### Crystals of space group P-3m1 and their band gaps

The table below covers 9 crystals of space group P-3m1. The band gaps in it were calculated with PBEsol, using GPAW 26.7.0. Before these calculations, the crystal structures had already been relaxed with PBE. Keep in mind that the mean atomic mass comes from the formula, not from the calculations.

```
crystal,band gap (eV),mean atomic mass (u)
MgPb2F6,4.40,61.41
TiTl2F6,4.09,63.40
LuScAl2O6,3.74,36.99
Ba3SrNb2O9,2.92,55.29
Pb3Te2S,0.54,151.48
ZrTa5C6,0.00,89.00
Al3Ni2,0.00,39.67
Al3Pd2,0.00,58.76
Al3Pt2,0.00,94.22
```

So here the band gap doesn't follow the mean atomic mass in any obvious way.